For 7 crystals of space group P3m1 that contain carbon, we calculated refractive index and birefringence with PBE as implemented in VASP, and the results are collected below. Unlike the other columns, the mean atomic mass needs no calculation, since the formula fixes it.

<table>
<tr><th>crystal</th><th>long-wavelength refractive index</th><th>mean atomic mass (u)</th><th>birefringence, extraordinary less ordinary index</th></tr>
<tr><td>Si7SnC8</td><td>2.74</td><td>26</td><td>0.090</td></tr>
<tr><td>Si5SnC6</td><td>2.75</td><td>28</td><td>0.086</td></tr>
<tr><td>Si7GeC8</td><td>2.69</td><td>23</td><td>0.062</td></tr>
<tr><td>Si5GeC6</td><td>2.69</td><td>24</td><td>0.052</td></tr>
<tr><td>SiC</td><td>2.66</td><td>20</td><td>0.039</td></tr>
<tr><td>Ti3CO8</td><td>1.83</td><td>24</td><td>0.030</td></tr>
<tr><td>SiC2</td><td>2.66</td><td>17</td><td>-0.047</td></tr>
</table>

On the whole, the refractive index follows the birefringence: a crystal with a higher birefringence usually has a higher refractive index. The tendency does not hold for Si7SnC8 compared with Si5SnC6. Although the birefringence of Si7SnC8 is higher, at 0.090 against 0.086, its refractive index of 2.74 is lower than the 2.75 of Si5SnC6. For the birefringence, the extremes are Si7SnC8 (0.090) and SiC2 (-0.047).